### Band gap and mean nearest-neighbour distance across a set of films that contain sulfur

Each row of the table is one of 12 films that contain sulfur, and the columns give the band gap and mean nearest-neighbour distance. These values were obtained by calculation with r2SCAN+rVV10 in the unnamed plane-wave code.

```
crystal          crystal structure                    film  band gap (eV)  mean nearest-neighbour distance (Å)
KCSN(010)                     Pbcm                  16.4 Å           4.55                                 1.71
LiNiSO(11-20)                 P3m1                   4.5 Å           0.00                                 1.97
Ru3W3S2O10(100)                  –  10 Å, S at the surface           0.00                                 1.97
AlCu2BS4(100)                  I-4                  10.1 Å           1.04                                 2.03
PdS2(010)                     Pbca                  11.2 Å           0.00                                 2.15
CoS(10-10)               NiAs type                  11.4 Å           0.00                                 2.25
ZnS(11-20)                wurtzite                   5.8 Å           3.27                                 2.27
MgCdS2(11-20)                 P3m1                   6.1 Å           3.02                                 2.42
InAgS2(100)                 Pna2_1                  10.5 Å           1.17                                 2.44
SnPbSeS(11-20)                 R3m                   6.4 Å           0.41                                 2.63
InTlS2(100)                 I4/mcm                  15.5 Å           1.31                                 2.69
PbS(001)                 rock salt                  18.1 Å           1.39                                 2.76
```

Plotting mean nearest-neighbour distance against band gap for these crystals would give no clear trend.